Table of formation energy, mean nearest-neighbour distance and density for crystals that contain gallium

Calculated values, PET-MAD-S 1.6+D3(BJ) in UPET 0.3.1: formation energy, mean nearest-neighbour distance and density for 13 crystals that contain gallium, one row per crystal. Unlike the other columns, the mean atomic mass is not computed but read off the formula.

| crystal | structure | formation energy (eV/atom) | mean nearest-neighbour distance (Å) | mean atomic mass (u) | density (g/cm³) |
|---|---|---|---|---|---|
| Al2Ga3InSb6 | Cm | −0.2068 | 2.659 | 92 | 5.184 |
| AlGa2Sb3 | Cc | −0.2140 | 2.648 | 89 | 5.137 |
| GaIn5Se6 | Cm | −0.6643 | 2.594 | 93 | 5.433 |
| Ga2In2TeSeS2 | P3 | −0.6055 | 2.531 | 80 | 4.973 |
| Ga12Te9Se2S | P31m | −0.4846 | 2.517 | 91 | 5.281 |
| GaIn2Se3 | P1 | −0.6708 | 2.516 | 89 | 5.387 |
| Ga5InSbAs5 | P3m1 | −0.3686 | 2.462 | 80 | 5.457 |
| GaSe | R3m | −0.6897 | 2.448 | 74 | 5.062 |
| Al3GaAs3P | R3m | −0.5826 | 2.413 | 51 | 3.845 |
| AlGa2SbP2 | P3m1 | −0.3485 | 2.397 | 58 | 4.260 |
| GaS | P6_3mc | −0.8480 | 2.327 | 51 | 3.954 |
| YSc2Ga2N5 | Imm2 | −1.3329 | 2.169 | 39 | 5.722 |
| Ga2InN3 | P3m1 | −0.4665 | 1.967 | 49 | 6.498 |

- Where the mean atomic mass is higher, the mean nearest-neighbour distance is usually larger too. The rule is not strict.
- Compare GaIn2Se3 and Ga2In2TeSeS2. The mean atomic mass of GaIn2Se3 is higher (89 u against 80 u), and still its mean nearest-neighbour distance is smaller (2.516 Å against 2.531 Å).
- The mean nearest-neighbour distance of Al2Ga3InSb6, 2.659 Å, is the largest mean nearest-neighbour distance here, while that of Ga2InN3, 1.967 Å, is the smallest mean nearest-neighbour distance.